Table of longitudinal speed of sound, volume per atom and Poisson's ratio for crystals that contain germanium

Each row gives longitudinal speed of sound, volume per atom and Poisson's ratio for one of 9 crystals that contain germanium. The numbers were calculated with MACE-MPA-0, using MACE.

```
crystal	structure	longitudinal speed of sound (km/s)	volume per atom (Å³)	Poisson's ratio
CdCu2GeTe4	Ama2	3.06	30.1	0.3659
Si4Ge3Pb4C5	Pm	3.71	18.4	0.3334
Ge4SnSe5	R-3m	4.15	23.6	0.2884
CaGe2	CdI2 type	4.48	23.3	0.2736
Ge2SeS	R-3m	4.68	21.4	0.2856
HfSi4Ge2C3	I-4m2	5.37	15.1	0.3745
RuGe	CsCl type	5.92	13.8	0.3494
HfGeO4	I4_1md	6.30	11.2	0.2858
HfSi2GeO8	P1	7.60	10.2	0.2845
```

Crystals with a higher longitudinal speed of sound mostly have a smaller volume per atom. Compare CaGe2 (longitudinal speed of sound 4.48 km/s, volume per atom 23.3 Å³) with Si4Ge3Pb4C5 (longitudinal speed of sound 3.71 km/s, volume per atom 18.4 Å³). Here the crystal with the higher longitudinal speed of sound has the larger volume per atom. The largest volume per atom in the table belongs to CdCu2GeTe4, at 30.1 Å³. The smallest belongs to HfSi2GeO8, at 10.2 Å³.